The density of states near the Fermi level and Fermi velocity of crystals that contain germanium from calculation

For 6 crystals that contain germanium, the density of states near the Fermi level and Fermi velocity given below were calculated with revPBE in FLEUR MaX-R8.1. The crystal structures had been relaxed beforehand with PBE. The mean atomic mass is independent of the calculations, being determined by the formula.

| crystal | structure | mean atomic mass (u) | DOS within 0.2 eV of the Fermi level (states/eV per atom) | mean Fermi velocity (×10⁵ m/s) |
|---|---|---|---|---|
| TaGe | zinc blende | 127 | 0.84 | 3.7 |
| TiVGe2 | Pmm2 | 61 | 0.67 | 3.9 |
| PtGe | zinc blende | 134 | 0.44 | 9.2 |
| SiGe2C | Pmm2 | 46 | 0.23 | 9.2 |
| GeSn | NiAs type | 96 | 0.52 | 9.8 |
| SiGe | NiAs type | 50 | 0.37 | 11.2 |

The Fermi velocity broadly decreases as the density of states near the Fermi level increases across the table. The trend does not hold for GeSn relative to SiGe2C. The density of states near the Fermi level is higher for GeSn (0.52 states/eV per atom) than for SiGe2C (0.23 states/eV per atom), while the Fermi velocity is higher for GeSn (9.8 ×10⁵ m/s) than for SiGe2C (9.2 ×10⁵ m/s). The Fermi velocity ranges from 3.7 ×10⁵ m/s for TaGe to 11.2 ×10⁵ m/s for SiGe.